### Table: density and volume per atom of crystals of space group C2/m that contain bromine

Entries: 8 crystals of space group C2/m that contain bromine. Columns: density and volume per atom, as calculated with SevenNet-l3i5+D3(BJ) in SevenNet. The atomic mass column is taken from the formula and was not calculated.

```
crystal      density (g/cm³)  volume per atom (Å³)  mean atomic mass (u)
NbSe2Br2               5.330                25.586                  82.1
GaCuBr4                5.017                24.983                  75.5
InCuBr4                5.144                26.793                  83.0
Cs3I2Br                4.503                45.015                 122.1
Bi3Se4Br               7.522                28.222                 127.8
Mg2BrCl3               2.762                23.536                  39.1
SiBr3                  3.296                33.728                  66.9
Na3Li3CdBr8            3.822                24.372                  56.1
```

Of all entries, Cs3I2Br has the largest volume per atom at 45.015 Å³, while Mg2BrCl3 has the smallest at 23.536 Å³. Where the volume per atom is larger, the mean atomic mass is higher in most cases. Not every pair follows this. For SiBr3 the volume per atom is 33.728 Å³, for NbSe2Br2 it is 25.586 Å³, yet the mean atomic mass of SiBr3, at 66.9 u, is lower than the 82.1 u of NbSe2Br2.